## Calculated volume per atom, elastic constant C13, elastic constant C44 and elastic constant C33 of crystals of four elements

Below are 10 crystals of four elements with their volume per atom, elastic constant C13, elastic constant C44 and elastic constant C33. All values were calculated with SevenNet-0 in SevenNet 0.13.0.

```
crystal              volume per atom (Å³)  C13 (GPa)  C44 (GPa)  C33 (GPa)
Rb2Al2Bi2O7 (P-3m1)                19.686        9.3          5         49
Ba4ZnCdSn2 (R-3m)                  37.988       12.6          6         35
BaZnNF (P4/nmm)                    16.785       42.7         11        134
Li2CdSnS4 (I-42m)                  23.278       25.6         19         41
Mg2Zn3Cd3O8 (P3m1)                 14.007       83.9         23        175
AlRuBi2O6 (P4/mmm)                 11.940      150.6         31        297
Sr2TiPbO6 (P4mm)                   14.482       60.0         43         73
Ta2NbVC2 (P3m1)                    13.526      148.6         52        311
La3Al2FeO9 (P4/mmm)                11.482      120.7        100        307
Ti3Ta3Si2C4 (P3m1)                 12.564      166.8        106        288
```

In most cases a larger volume per atom goes with a lower elastic constant C33, although there are exceptions. Take Ta2NbVC2 and AlRuBi2O6, which do not fit: the volume per atom of Ta2NbVC2 is larger (13.526 Å³, against 11.940 Å³ for AlRuBi2O6), whilst its elastic constant C33 is higher (311 GPa, against 297 GPa).